Below are change in volume per atom and distance to the site's neighbours of 9 point defects in crystals that contain oxygen. All values were calculated with PET-OMat-S using UPET 0.3.1.

| crystal | crystal structure | defect | change in volume (%) | mean distance to neighbours (Å) |
|---|---|---|---|---|
| InAgO2 | R-3m | 25% Mg | -4.308 | 2.1495 |
| Na3BiO4 | P2/c | Ag-doped, cell of 32 atoms | 1.202 | 2.4912 |
| Mg2ZnO3 | P-3m1 | Cu-doped, cell of 24 atoms | -0.343 | 2.1647 |
| TiO2 | P4_2/mnm | Ge-doped, cell of 24 atoms | -0.995 | 1.9349 |
| ScAlO3 | R32 | Ga-doped, cell of 40 atoms | 0.846 | 2.0443 |
| MgSnO3 | R-3 | Cd-doped, cell of 40 atoms | 2.066 | 2.3123 |
| MgZn3O4 | Cm | Mn-doped, cell of 48 atoms | 0.534 | 2.0763 |
| VMnB2O6 | R-3 | In-doped, cell of 40 atoms | 1.764 | 2.1670 |
| BaRu2O6 | P-31m | Co-doped, cell of 27 atoms | -1.877 | 1.8994 |

The distance to the site's neighbours is largest for Ag-doped Na3BiO4 at 2.4912 Å and smallest for Co-doped BaRu2O6 at 1.8994 Å. Crystals with a larger distance to the site's neighbours mostly have a larger change in volume per atom as well.

InAgO2 with 25% Mg and Ge-doped TiO2 go against this: InAgO2 with 25% Mg has the larger distance to the site's neighbours (2.1495 Å against 1.9349 Å), yet its change in volume per atom is smaller, -4.308 % against -0.995 %. A pair close in distance to the site's neighbours is InAgO2 with 25% Mg and Cu-doped Mg2ZnO3 (2.1495 Å, 2.1647 Å). Their changes in volume per atom are -4.308 % and -0.343 %.